### Crystals that contain oxygen: density and volume per atom

For 14 crystals that contain oxygen I calculated density and volume per atom with LDA. The runs were done in ABINIT, and the results are in the table. Mean atomic mass is fixed by composition and is listed for reference, not as a result.

```
crystal         structure  density (g/cm³)  volume per atom (Å³)  mean atomic mass (u)
Al2O3                R-3c              4.1                   8.3                 20.39
FeO                  R-3m              6.6                   9.1                 35.92
TiO               WC type              5.8                   9.2                 31.93
GdAlO3   cubic perovskite              7.8                   9.9                 46.45
CuO                  C2/c              6.4                  10.3                 39.77
TiO2             I4_1/amd              4.0                  11.1                 26.62
EuTiO3   cubic perovskite              7.2                  11.4                 49.56
BaTiO3   cubic perovskite              6.3                  12.2                 46.64
BaTiO3               P4mm              6.3                  12.4                 46.64
BaTiO3               Amm2              6.2                  12.4                 46.64
BaTiO3                R3m              6.2                  12.4                 46.64
SrHfO3   cubic perovskite              7.8                  13.4                 62.82
La2O3               P-3m1              6.9                  15.7                 65.16
PbO                  Pbcm             10.1                  18.3                111.60
```

In most cases, the crystal with the larger volume per atom also has the higher mean atomic mass. Compare BaTiO3 (P4mm) with EuTiO3: volume per atom 12.4 Å³ against 11.4 Å³, so BaTiO3 (P4mm) has the larger volume per atom. Its mean atomic mass, 46.64 u, is still lower than the 49.56 u of EuTiO3. A further exception is TiO2 against FeO. TiO2 has 11.1 Å³ for volume per atom and FeO has 9.1 Å³, so TiO2 has the larger volume per atom, while the mean atomic mass of TiO2 (26.62 u) is lower than that of FeO (35.92 u). Of all entries, PbO has the largest volume per atom, at 18.3 Å³. Al2O3 has the smallest, at 8.3 Å³.